# Calculated maximum zone-centre phonon frequency without LO shift and volume per atom of crystals of space group P-6m2

For 15 crystals of space group P-6m2 we collect here the maximum zone-centre phonon frequency without LO shift and volume per atom, obtained from calculations with PBE in the unnamed plane-wave code.

```
crystal,"max. phonon at Γ, no LO shift (cm⁻¹)",volume per atom (Å³)
NbCrC2,661,9.99
Nb3SiC2N2,704,10.61
Al2CO,737,10.69
HfNb3C2N2,697,11.25
AlGaIn2O6,693,11.61
LuGaIn2O6,651,13.25
Sc2CO,523,14.14
KCdCO3F,1414,14.63
KCaCO3F,1428,14.83
TiNbInC,622,15.49
Cu2TeSe,170,19.07
Pd2BiAs,174,20.63
Zr2Pb2P3Cl3,315,23.08
Zn2BrCl3,280,25.93
Ca2BrCl3,278,35.85
```

The maximum zone-centre phonon frequency without LO shift and the volume per atom broadly run against each other: where the maximum zone-centre phonon frequency without LO shift is higher, the volume per atom is usually smaller. Compare KCaCO3F with NbCrC2. Although KCaCO3F has the higher maximum zone-centre phonon frequency without LO shift (1428 cm⁻¹ versus 661 cm⁻¹), its volume per atom of 14.83 Å³ is larger than that of NbCrC2, which is 9.99 Å³. In this set, no crystal exceeds Ca2BrCl3 in volume per atom (35.85 Å³), and none falls below NbCrC2 (9.99 Å³).